Elastic constant C33, c-axis product of resistivity and mean free path and phonon-limited resistivity at 300 K calculated for crystals of space group R3m that contain carbon

The elastic constant C33, c-axis product of resistivity and mean free path and phonon-limited resistivity at 300 K of 12 crystals of space group R3m that contain carbon are listed in the table below. All values were calculated at the PBEsol level with the unnamed plane-wave code.

```
crystal	C33 (GPa)	c-axis product of resistivity and mean free path (×10⁻¹⁶ Ω m²)	resistivity from phonons at 300 K (μΩ cm)
TaVWC2	492.9	6.45	33.4
ZrVWC2	455.8	15.09	21.2
ZrTiVC2	302.6	17.34	26.2
HfVWC2	481.5	15.53	20.2
TaWC	517.2	9.41	18.4
TaVMoC2	464.9	6.98	31.4
HfTiC	231.1	18.42	25.7
Nb3CN	406.0	9.50	38.5
TaNbMoC2	481.7	7.38	23.5
ZrNbMoC2	423.7	19.34	24.1
V2AlC	338.8	34.28	16.3
NbAlC	259.4	25.41	16.8
```

Among the crystals considered, TaWC has the highest elastic constant C33, at 517.2 GPa, while the lowest elastic constant C33, 231.1 GPa, is obtained for HfTiC. On the whole, crystals with a higher elastic constant C33 are found to have a smaller c-axis product of resistivity and mean free path. An exception is found for V2AlC and HfTiC. The elastic constant C33 of V2AlC is higher (338.8 GPa against 231.1 GPa), yet its c-axis product of resistivity and mean free path is larger (34.28 ×10⁻¹⁶ Ω m² against 18.42 ×10⁻¹⁶ Ω m²). A mean elastic constant C33 of 489.2 GPa is obtained for the 4 crystals that contain tantalum, and one of 362.4 GPa for the remaining crystals.